## Table of substitution energy and distance to the site's neighbours for boron-doped crystals

The table holds 19 boron-doped crystals with their substitution energy and distance to the site's neighbours, all calculated with PET-OMat-S using UPET.

| crystal | crystal structure | defect | substitution energy (eV) | mean distance to neighbours (Å) |
|---|---|---|---|---|
| Si5Ge | Pmma | B-doped, cell of 48 atoms | 0.551 | 2.112 |
| ZnBeO2 | P3m1 | B-doped, cell of 36 atoms | 2.744 | 1.548 |
| Si3Ge5 | R3m | B-doped, cell of 32 atoms | 0.871 | 2.175 |
| SiC | I-4m2 | B-doped, +1% biaxial strain in the (001) plane, cell of 54 atoms | 2.009 | 1.930 |
| SiCO4 | C222_1 | B-doped, cell of 24 atoms | -2.327 | 1.463 |
| Si2GeC | P3m1 | B-doped, cell of 36 atoms | -1.168 | 2.057 |
| Si5Ge3 | P3m1 | B-doped, cell of 32 atoms | 0.760 | 2.144 |
| Si2SnN4 | P2_1/m | B-doped, cell of 28 atoms | 2.772 | 1.638 |
| NbAlWC | P-6m2 | B-doped, cell of 32 atoms | -0.197 | 2.189 |
| Si4GeSnC4 | P3m1 | B-doped, cell of 30 atoms | 0.207 | 2.005 |
| Si3GeSnC3 | P3m1 | B-doped, cell of 32 atoms | -0.940 | 2.083 |
| ZrHfCN | R3m | B-doped, cell of 32 atoms | 2.271 | 2.328 |
| Si3GeO8 | P2/m | B-doped, cell of 48 atoms | 4.840 | 1.949 |
| Ca2Si3C | R32 | B-doped, cell of 24 atoms | -0.999 | 2.070 |
| TiWC2 | R-3m | B-doped, cell of 52 atoms | -0.028 | 2.186 |
| SiGe7 | P3m1 | B-doped, cell of 32 atoms | 1.003 | 2.191 |
| SiGe | P-6m2 | B-doped, cell of 36 atoms | 0.678 | 2.132 |
| Hf2Ta2NbC5 | C2/m | B-doped, cell of 30 atoms | 0.111 | 2.286 |
| GaAl3N4 | P3m1 | B-doped, cell of 32 atoms | 0.225 | 1.676 |

There is no clear trend linking the distance to the site's neighbours to the substitution energy across these rows. The substitution energy of B-doped Si3GeO8, 4.840 eV, is the highest substitution energy here, while that of B-doped SiCO4, -2.327 eV, is the lowest substitution energy. Averaged over the 10 crystals that contain carbon, the substitution energy is -0.106 eV. For the rest it is 1.605 eV.